What the table holds is the formation energy, maximum zone-centre phonon frequency without LO shift and Young's modulus of 7 crystals of space group Cm that contain sulfur, and every value comes from a PET-OMat-S+D3(BJ) calculation run in UPET 0.3.1.

\begin{tabular}{lrrr}
\hline
crystal & formation energy (eV/atom) & max. phonon at Γ, no LO shift (cm⁻¹) & Young's modulus (GPa) \\
\hline
Mo3TeSeS4 & -0.832 & 437.77 & 89.49 \\
WMo3Se2S6 & -0.911 & 447.13 & 88.80 \\
Hf3SeS5 & -1.644 & 328.90 & 64.07 \\
HfSn2SeS5 & -0.845 & 326.26 & 54.10 \\
BeCd5SeS5 & -0.679 & 519.44 & 50.29 \\
Bi6Te4Se3S2 & -0.330 & 191.60 & 43.38 \\
ZnCd6Te6S & -0.394 & 261.37 & 37.25 \\
\hline
\end{tabular}

Broadly, crystals with a higher formation energy have a lower Young's modulus, though not every pair follows this. Not every pair fits. With -0.832 eV/atom, Mo3TeSeS4 has a higher formation energy than Hf3SeS5 (-1.644 eV/atom), and still its Young's modulus of 89.49 GPa is higher than that of Hf3SeS5, 64.07 GPa.